Table of maximum shift of a host atom and defect formation energy for lithium interstitials

This page collects the calculated maximum shift of a host atom and defect formation energy of 18 lithium interstitials, obtained with SevenNet-0 in SevenNet.

```
crystal	crystal structure	defect	max. shift of a host atom (Å)	defect formation energy (eV)
HfSiSn2O8	Immm	Li interstitial, cell of 25 atoms	0.529	2.553
YScAl4N6	Cm	Li interstitial, cell of 37 atoms	0.209	1.308
B4P3N	Pmm2	Li interstitial, cell of 33 atoms	0.119	1.305
ZrHf3O8	I-42m	Li interstitial, cell of 25 atoms	0.419	1.148
MgSiAs2	R-3m	Li interstitial, cell of 53 atoms	0.297	0.308
YAs	rock salt	Li interstitial, cell of 33 atoms	0.206	0.251
ScGaN2	P3m1	Li interstitial, cell of 37 atoms	0.137	-0.017
K2TaNbO6	P4/mmm	Li interstitial, cell of 31 atoms	0.316	-0.213
ZnO	R3m	Li interstitial, +1% biaxial strain in the (111) plane, cell of 33 atoms	0.148	-0.452
NaCrSe2	R-3m	Li interstitial, cell of 29 atoms	0.390	-0.469
AlInAs2	P-4m2	Li interstitial, cell of 33 atoms	0.064	-0.495
Ga2SbP	P-4m2	Li interstitial, cell of 33 atoms	0.098	-0.569
In2AsP	R3m	Li interstitial, cell of 29 atoms	0.065	-0.763
ZnSb2O4	P4_2/mbc	Li interstitial, cell of 29 atoms	0.762	-0.882
SiGeN2O	P2_1	Li interstitial, cell of 31 atoms	0.231	-1.152
Mg2AlInP2O10	P2_1	Li interstitial, cell of 33 atoms	0.381	-1.328
GaCuSiSe4	I-4	Li interstitial, cell of 36 atoms	0.167	-1.672
LiBiF6	R-3	Li interstitial, cell of 33 atoms	0.201	-5.105
```

There is no clear link between maximum shift of a host atom and defect formation energy here. Of all entries, the Li interstitial in HfSiSn2O8 has the highest defect formation energy (2.553 eV) and the Li interstitial in LiBiF6 the lowest defect formation energy (-5.105 eV).

Each defect is neutral, and its energy counts atoms as exchanged with the pure elements.